## Calculated minimum direct gap, electron affinity and ionisation energy of films that contain gallium

In the table below are the minimum direct gap, electron affinity and ionisation energy of 18 films that contain gallium. These values were not taken from elsewhere but calculated by us with WC in SIESTA. All calculations start from structures that had previously been relaxed with PBE.

```
crystal          crystal structure    film  minimum direct gap (eV)  electron affinity (eV)  ionisation energy (eV)
AlGaO3(0001)                   R-3  17.9 Å                     3.54                   3.093                    6.63
GaInO3(0001)                   R-3   9.5 Å                     1.72                   4.638                    6.31
Ga3AlN4(010)                    Cm   8.0 Å                     1.86                   3.881                    5.74
AlGa2N3(11-20)                P3m1   6.4 Å                     1.90                   3.899                    5.73
AlGa2P3(11-20)                P3m1   5.8 Å                     0.61                   4.943                    5.41
Al2Ga3P5(11-20)                R3m   7.8 Å                     1.56                   4.135                    5.38
Al2Ga2AsP3(010)                 Cm   9.8 Å                     1.76                   3.868                    5.38
GaAlP2(11-20)                  R3m  11.7 Å                     1.59                   4.238                    5.36
AlGaInP3(010)                   Cm   6.0 Å                     0.83                   4.746                    5.35
GaIn2As2N(100)                Imm2   3.9 Å                     1.67                   3.802                    5.28
Ga2AsP(11-20)                  R3m   8.0 Å                     1.63                   3.953                    5.13
GaAlAs2(11-20)                 R3m   8.1 Å                     1.48                   3.990                    5.11
GaBP2(11-20)                  P3m1   8.8 Å                     1.08                   4.303                    4.94
Ga4InAs5(100)                 Imm2   8.3 Å                     1.13                   3.782                    4.92
Ga2InAs3(11-20)               P3m1   8.4 Å                     1.06                   3.850                    4.91
Ga5Sb4As(100)                 Imm2   4.3 Å                     1.37                   3.753                    4.85
GaIn4Bi5(100)                I-4m2   4.8 Å                     0.63                   3.685                    4.32
SrGa2H2(11-20)               P-3m1   4.4 Å                     0.44                   3.016                    3.33
```

Of all the entries, AlGaO3(0001) shows the highest ionisation energy, namely 6.63 eV, and SrGa2H2(11-20) the lowest, namely 3.33 eV. The table suggests that a higher ionisation energy goes, more often than not, with a larger minimum direct gap. Against this trend, AlGa2P3(11-20) combines a higher ionisation energy than GaAlAs2(11-20) (5.41 eV versus 5.11 eV) with a minimum direct gap that is smaller (0.61 eV versus 1.48 eV). Another pair that departs from the tendency is AlGaInP3(010) and Ga5Sb4As(100). Although the ionisation energy of AlGaInP3(010) is higher, at 5.35 eV compared with 4.85 eV, its minimum direct gap is smaller, with 0.83 eV against 1.37 eV for Ga5Sb4As(100). If we group together the 9 crystals that contain aluminium, their mean ionisation energy comes to 5.57 eV, while the other crystals average 4.89 eV.